# Computed substitution energy and density of states near the Fermi level of sulfur-doped crystals

Each row of the table is one of 18 sulfur-doped crystals. The columns hold substitution energy and density of states near the Fermi level, and these were computed in VASP with PBEsol.

| crystal | crystal structure | defect | substitution energy (eV) | DOS within 0.4 eV of the Fermi level (states/eV per atom) |
|---|---|---|---|---|
| MnN | zinc blende | S-doped, cell of 32 atoms | 0.8 | 0.963 |
| Ta2F | Fmmm | S-doped, cell of 36 atoms | 1.8 | 0.659 |
| TiMoN | Imma | S-doped, cell of 30 atoms | 2.3 | 0.558 |
| VC | rock salt | S-doped, cell of 32 atoms | 0.3 | 0.487 |
| In7Sb2As5 | C2/m | S-doped, cell of 28 atoms | −1.3 | 0.457 |
| Ti3CrN4 | P4/mmm | S-doped, cell of 32 atoms | 3.0 | 0.446 |
| MoN | P6_3mc | S-doped, cell of 32 atoms | 1.8 | 0.428 |
| PdTeSe | P3m1 | S-doped, cell of 27 atoms | 0.2 | 0.410 |
| WMoN2 | P3m1 | S-doped, cell of 32 atoms | 2.0 | 0.410 |
| TiN | I4/mmm | S-doped, +0.75% biaxial strain in the (001) plane, cell of 32 atoms | 3.0 | 0.406 |
| Ti4NbAl2C3 | R3m | S-doped, cell of 40 atoms | 0.8 | 0.392 |
| PtTeSe | Cm | S-doped, cell of 27 atoms | 0.2 | 0.361 |
| TiMo3C2N2 | P-3m1 | S-doped, cell of 32 atoms | −0.1 | 0.353 |
| Ta2NbC3 | Immm | S-doped, cell of 30 atoms | 0.9 | 0.345 |
| La2TiMoN4 | P-6m2 | S-doped, cell of 32 atoms | 1.1 | 0.296 |
| HfN | rock salt | S-doped, cell of 32 atoms | 3.1 | 0.294 |
| Zr2CN | Pmmm | S-doped, +3% biaxial strain in the (100) plane, cell of 32 atoms | 1.2 | 0.269 |
| SiC | Pmm2 | S-doped, cell of 48 atoms | 0.8 | 0.164 |

Put the density of states near the Fermi level column next to the substitution energy column and no pattern appears. In this set there is no clear link between them. The 10 crystals that contain nitrogen have a mean substitution energy of 1.8 eV. For the rest, the mean is 0.5 eV. The defects have no charge. When atoms are added or removed, they are exchanged with the pure elements, and the energies are given on that basis.